For 8 crystals with the antifluorite structure, the volume per atom, longitudinal speed of sound, transverse speed of sound and elastic constant C12 were calculated with r2SCAN+D3(BJ) using GPAW 26.7.0, and the results are collected in the table below.

```
crystal  volume per atom (Å³)  longitudinal speed of sound (km/s)  transverse speed of sound (km/s)  C12 (GPa)
Rb2Te                   50.85                                 2.5                              1.29       9.53
Rb2Se                   42.42                                 2.8                              1.42      11.24
Rb2S                    38.21                                 3.1                              1.61      12.45
Li2Te                   22.50                                 4.0                              2.42      17.30
Mg2Pb                   25.96                                 4.0                              2.46      25.63
Mg2Sn                   25.23                                 5.1                              3.14      27.61
Li2Se                   17.53                                 5.1                              3.16      19.32
Li2S                    15.09                                 7.4                              4.64      20.84
```

Of the crystals listed, Rb2Te has the largest volume per atom (50.85 Å³) and Li2S the smallest (15.09 Å³). Crystals with a higher longitudinal speed of sound generally have a smaller volume per atom, although the trend is not without exceptions. Mg2Sn and Li2Te go against this tendency. Mg2Sn has the higher longitudinal speed of sound (5.1 km/s against 4.0 km/s), yet its volume per atom is larger (25.23 Å³ against 22.50 Å³). Averaged over the 3 crystals that contain rubidium, the volume per atom is 43.83 Å³. The remaining crystals average 21.26 Å³.